# Calculated defect formation energy, maximum shift of a host atom and outward shift of the neighbours for point defects in crystals that contain selenium

The following table collects the defect formation energy, maximum shift of a host atom and outward shift of the neighbours for 17 point defects in crystals that contain selenium. Every entry comes from a calculation with PBE in VASP 6.6.1.

| crystal | crystal structure | defect | defect formation energy (eV) | max. shift of a host atom (Å) | mean outward shift of neighbours (Å) |
|---|---|---|---|---|---|
| BiSbTe2Se | – | Sb vacancy, sheet, cell of 19 atoms | 1.64 | 0.87 | 0.290 |
| BaCd2SeC | P3m1 | Cd vacancy (3-fold site), −1% biaxial strain in the (0001) plane, cell of 29 atoms | 1.24 | 0.26 | 0.257 |
| RbLuSe2 | R-3m | Lu vacancy, cell of 27 atoms | 8.06 | 0.17 | 0.141 |
| Cs2Ni3Se4 | Fmmm | Ni-on-Se antisite, cell of 36 atoms | 3.30 | 0.12 | 0.119 |
| GeSb2Te2Se2 | – | Sb-on-Ge antisite, sheet, cell of 28 atoms | 0.30 | 0.12 | 0.111 |
| Pb2TeSe | R-3m | Te-on-Se antisite, cell of 32 atoms | 0.38 | 0.10 | 0.091 |
| Al2SeS | Pmn2_1 | Se-on-S antisite, cell of 32 atoms | 0.40 | 0.11 | 0.087 |
| MgZn2SeS2 | P3m1 | Se-on-S antisite (next to 3 Mg and 1 Zn), cell of 24 atoms | 0.43 | 0.09 | 0.082 |
| In4TeSeS2 | – | Te-on-S antisite (site 1 of 2), sheet, cell of 32 atoms | 0.34 | 0.10 | 0.075 |
| MgSe | rock salt | Mg vacancy, cell of 53 atoms | 1.60 | 0.07 | 0.075 |
| Sb4Te5Se | Cm | Se-on-Sb antisite (site 1 of 4), cell of 30 atoms | 1.15 | 0.34 | 0.011 |
| Pb3Te2Se | P-3m1 | Pb-on-Te antisite, cell of 24 atoms | 2.40 | 0.06 | -0.001 |
| AgSnSe2 | R-3m | Ag-on-Sn antisite, cell of 28 atoms | 1.17 | 0.06 | -0.004 |
| Bi7AsSe4 | P3m1 | As-on-Bi antisite (site 2 of 7), cell of 36 atoms | 0.15 | 0.10 | -0.057 |
| TeSe2 | P4_32_12 | Se-on-Te antisite, cell of 24 atoms | 0.64 | 0.17 | -0.060 |
| KAg3Se2 | C2/m | Ag vacancy (next to 6 Ag and 3 Se), cell of 35 atoms | 0.57 | 0.41 | -0.076 |
| Cd4TeSe3 | P3m1 | Te vacancy, cell of 31 atoms | 2.16 | 0.71 | -0.267 |

Reading down the defect formation energy column, the Lu vacancy in RbLuSe2 has the highest value at 8.06 eV, and the As-on-Bi antisite in Bi7AsSe4 has the lowest at 0.15 eV. In this set of crystals, knowing the maximum shift of a host atom tells us little about the defect formation energy. We treat the defects as neutral and take the energies for atoms exchanged with the pure elements.